Crystals of space group C2/c that contain oxygen: volume per atom and maximum atomic spin moment

The data set covers 7 crystals of space group C2/c that contain oxygen. For each of them the table gives the volume per atom and maximum atomic spin moment, calculated with PBE+U in VASP.

```
crystal     volume per atom (Å³)  max. spin moment of an atom (μB)
Co2SO4F2                    11.0                               2.8
Mg2Ta2CoO8                  11.4                               2.7
NaCrMo2O8                   11.7                               2.9
NiSbO2F2                    13.5                               1.8
Sr3CoRhO6                   13.8                               2.6
Sr3LaVO6                    15.4                               1.8
LiV2CuO6                    16.5                               0.0
```

Most crystals with a larger volume per atom come out with a smaller maximum atomic spin moment. Compare NaCrMo2O8 with Co2SO4F2. With 11.7 Å³ against 11.0 Å³, NaCrMo2O8 has a larger volume per atom, yet its maximum atomic spin moment of 2.9 μB is larger than the 2.8 μB of Co2SO4F2. Averaged over the 3 crystals that contain cobalt, the maximum atomic spin moment is 2.7 μB. For the rest it is 1.6 μB. In this table NaCrMo2O8 reaches the largest maximum atomic spin moment, 2.9 μB, while LiV2CuO6 has the smallest maximum atomic spin moment, 0.0 μB.

Not every crystal here is known to be makeable. The calculations do not settle this, and some of the structures exist only on paper.